## Calculated elastic constant C33, Young's modulus, elastic constant C11 and elastic constant C44 for crystals of space group R3m

The values in the table were obtained from Stillinger-Weber calculations in LAMMPS 22 Jul 2025 and cover the elastic constant C33, Young's modulus, elastic constant C11 and elastic constant C44 of 18 crystals of space group R3m.

```
crystal        C33 (GPa)  Young's modulus (GPa)  C11 (GPa)  C44 (GPa)
Zn4CdTe2S3           125                     95     161.65       27.9
Zn5Te3S2             117                     91     160.59       26.6
Zn8Hg2Te4SeS5        112                     78     150.43       22.4
Zn5Te2Se3            111                     86     139.98       26.4
ZnCd3SeS3            124                     96     118.00       36.6
Zn3Hg2Se2S3          115                     69     112.12       22.0
Zn3Cd5Se7S            99                     80     111.66       25.9
Cd2SeS               112                     89     107.86       33.4
Zn2Hg2TeSe2S         103                     65     103.34       22.2
Zn5Te4Se              98                     64      96.21       22.6
ZnHg4Se5              82                     53      87.38       16.5
Zn3Cd2Te4Se           81                     57      82.97       19.3
ZnCd4Te4Se            78                     56      80.63       18.9
Cd5Te4Se              78                     56      75.47       19.7
Cd6Hg2Te6SeS          79                     54      75.40       18.7
ZnHg6Te6Se            73                     43      69.70       14.3
Hg5Te4Se              68                     41      66.15       13.6
CdHg4Te5              67                     41      65.03       13.9
```

Crystals with a higher elastic constant C44 mostly had a higher Young's modulus as well. Zn5Te4Se did not follow this tendency. Its elastic constant C44 was higher than that of Zn3Hg2Se2S3 (22.6 GPa against 22.0 GPa), yet its Young's modulus was lower, at 64 GPa against 69 GPa. Among the crystals in the table, 9 contain sulfur. Their mean elastic constant C44 came to 26.2 GPa, while the remaining crystals averaged 18.4 GPa. The elastic constant C44 decreased step by step along Zn5Te4Se 22.6 GPa, Cd5Te4Se 19.7 GPa, Hg5Te4Se 13.6 GPa, where only one element changed, going down its group. Of the crystals in the table, ZnCd3SeS3 had the highest elastic constant C44, at 36.6 GPa, and Hg5Te4Se the lowest elastic constant C44, at 13.6 GPa.